## Table of point defects in crystals that contain iron with their computed change in volume per atom and distance to the site's neighbours

What you see in the table are the change in volume per atom and distance to the site's neighbours of 15 point defects in crystals that contain iron, calculated with PBE using VASP 6.6.1.

| crystal | crystal structure | defect | change in volume (%) | mean distance to neighbours (Å) |
|---|---|---|---|---|
| TaFeNiPt | P4mm | 12.5% Pd | -0.035 | 2.78 |
| MnFeNi2 | P4/mmm | 6.25% Cu | 0.152 | 2.58 |
| ZnFe2O4 | I4_1/amd | Ni-doped, cell of 28 atoms | -2.100 | 2.05 |
| BaAl9Fe2 | P6/mmm | Cr-doped, cell of 24 atoms | 1.795 | 2.53 |
| FeCo2Si | Heusler | 25% Ge | 1.567 | 2.48 |
| ScFeBi2O6 | R3 | Zn-doped, cell of 30 atoms | -4.418 | 2.28 |
| SrFeNO2 | P4/mmm | 16.7% C | 0.788 | 1.77 |
| Fe5CoRh4 | P4/m | 20% Pt | 2.624 | 2.75 |
| Fe5Ni4Pt | P2/m | 12.5% Cu | 0.486 | 2.58 |
| MnFe2Ni2 | I4mm | 10% Co | 0.028 | 2.46 |
| Fe3Ni4Pd4Pt | Pm | 25% Ag | 1.426 | 2.74 |
| FePd | R-3m | Ni-doped, cell of 32 atoms | -1.090 | 2.65 |
| FeNi3 | I4/mmm | 12.5% Zn | 0.389 | 2.53 |
| FeTe2 | Pnnm | Sb-doped, cell of 24 atoms | -0.384 | 2.58 |
| Ba2TaFeO6 | P4/mmm | 4.17% N | 0.073 | 1.81 |

Sorting by distance to the site's neighbours tells you little about the change in volume per atom. The two don't follow each other in any obvious way in this set. The change in volume per atom spans from -4.418 % for Zn-doped ScFeBi2O6 up to 2.624 % for Fe5CoRh4 with 20% Pt. For the 4 crystals that contain oxygen, the change in volume per atom averages -1.414 %, compared with 0.633 % for the remaining ones.